This table contains calculated values of minimum direct gaps for 9 crystals of three elements. The calculations used AM05 and were carried out in VASP 6.6.1. Structures used in these calculations had been relaxed with PBE. The mean atomic mass is not a calculated result. It follows directly from the chemical formula.

<table>
<tr><th>crystal</th><th>structure</th><th>mean atomic mass (u)</th><th>minimum direct gap (eV)</th></tr>
<tr><td>ScAlO3</td><td>R3c</td><td>24.0</td><td>4.758</td></tr>
<tr><td>SiGe5N8</td><td>Pm</td><td>35.9</td><td>2.315</td></tr>
<tr><td>Sc3In2N5</td><td>R-3m</td><td>43.5</td><td>1.790</td></tr>
<tr><td>Hf3TiO8</td><td>I-42m</td><td>59.3</td><td>3.490</td></tr>
<tr><td>Sr2HfO4</td><td>Pbam</td><td>59.7</td><td>3.445</td></tr>
<tr><td>AlIn4P5</td><td>Imm2</td><td>64.1</td><td>0.859</td></tr>
<tr><td>Pb2SO5</td><td>C2/m</td><td>65.8</td><td>3.234</td></tr>
<tr><td>Cs3YbF6</td><td>Fm-3m</td><td>68.6</td><td>6.054</td></tr>
<tr><td>CsTlF3</td><td>Fm-3m</td><td>78.9</td><td>2.672</td></tr>
</table>

From these data, no systematic connection between minimum direct gap and mean atomic mass can be stated. The largest value of minimum direct gap is found for Cs3YbF6, the smallest for AlIn4P5. The two values are 6.054 eV and 0.859 eV.